**Computed density and volume per atom of selected crystals of space group P4/mmm**

We calculated the density and volume per atom of 16 crystals of space group P4/mmm with PBE, using VASP 6.6.1. The results are summarized in the table. The mean atomic mass in the table follows from the chemical formula alone.

| crystal | mean atomic mass (u) | density (g/cm³) | volume per atom (Å³) |
|---|---|---|---|
| Zr2C | 65 | 6.43 | 16.7 |
| RbGeN | 57 | 3.13 | 30.4 |
| Zr3SnSe | 94 | 5.20 | 30.1 |
| TiSn5 | 107 | 3.60 | 49.3 |
| Mg3Co2C | 34 | 2.64 | 21.2 |
| Dy2H | 109 | 8.39 | 21.5 |
| La3Y2F | 102 | 5.64 | 30.1 |
| ScGa4 | 65 | 5.24 | 20.5 |
| Mg2BeSeO2 | 28 | 3.89 | 12.0 |
| GeSn3P | 92 | 6.03 | 25.3 |
| TaSb | 151 | 10.34 | 24.3 |
| BiH4 | 43 | 7.38 | 9.6 |
| TiMo3Si8 | 47 | 5.65 | 13.7 |
| Mn2B2S | 33 | 4.62 | 11.8 |
| NbCl | 64 | 6.44 | 16.6 |
| SiGe5 | 65 | 4.25 | 25.5 |

The volume per atom ranges from 9.6 Å³ for BiH4 to 49.3 Å³ for TiSn5. As a rule, the volume per atom is larger where the mean atomic mass is higher, though the trend is not strict. One exception is Dy2H. Its mean atomic mass of 109 u is higher than the 57 u of RbGeN, but its volume per atom, 21.5 Å³, is smaller than that of RbGeN, 30.4 Å³. TaSb and Zr3SnSe also run against the tendency: TaSb has the higher mean atomic mass (151 u against 94 u), yet its volume per atom is smaller (24.3 Å³ against 30.1 Å³). The crystals TiSn5 and Dy2H have nearly the same mean atomic mass (107 u and 109 u), but clearly different values of the volume per atom: 49.3 Å³ and 21.5 Å³. Of the crystals listed, 3 contain tin. Their mean volume per atom is 34.9 Å³, compared with 19.5 Å³ for the others.